Each of the 11 crystals of two elements in the table was calculated with MACE-MPA-0 in MACE 0.3.16, and the rows give the resulting longitudinal speed of sound, Poisson's ratio and elastic constant C12.

```
crystal	structure	longitudinal speed of sound (km/s)	Poisson's ratio	C12 (GPa)
AlAs	Pa-3	5.289	0.266	41.6
TiNi2	cubic Laves	6.282	0.304	139.7
AlAs	NiAs type	5.290	0.313	57.6
Mg2Co	P6_222	5.285	0.334	51.2
Co2Cu	P-3m1	5.740	0.287	129.1
TiCu2	P6/mmm	5.476	0.347	111.5
TaW2	I4/mmm	5.207	0.330	216.7
SnSe	rock salt	3.534	0.317	16.9
SnS2	I-42d	2.467	0.211	-0.9
MgCl2	I-42d	2.591	0.245	1.8
SbO	Pm-3m	4.853	0.391	90.1
```

The longitudinal speed of sound spans from 2.467 km/s for SnS2 to 6.282 km/s for TiNi2. The longitudinal speed of sound and the elastic constant C12 move mostly in the same direction: a higher longitudinal speed of sound usually goes with a higher elastic constant C12. The tendency does not hold for AlAs (Pa-3) compared with SbO. With 5.289 km/s its longitudinal speed of sound is higher than the 4.853 km/s of SbO, while its elastic constant C12 of 41.6 GPa is lower than 90.1 GPa. Likewise, the longitudinal speed of sound of AlAs (NiAs type) is higher than that of TaW2, with 5.290 km/s against 5.207 km/s, while the elastic constant C12 of AlAs (NiAs type) is lower, at 57.6 GPa against 216.7 GPa. Although AlAs (NiAs type) (5.290 km/s) and TaW2 (5.207 km/s) hardly differ in longitudinal speed of sound, the elastic constant C12 is 57.6 GPa for the first and 216.7 GPa for the second.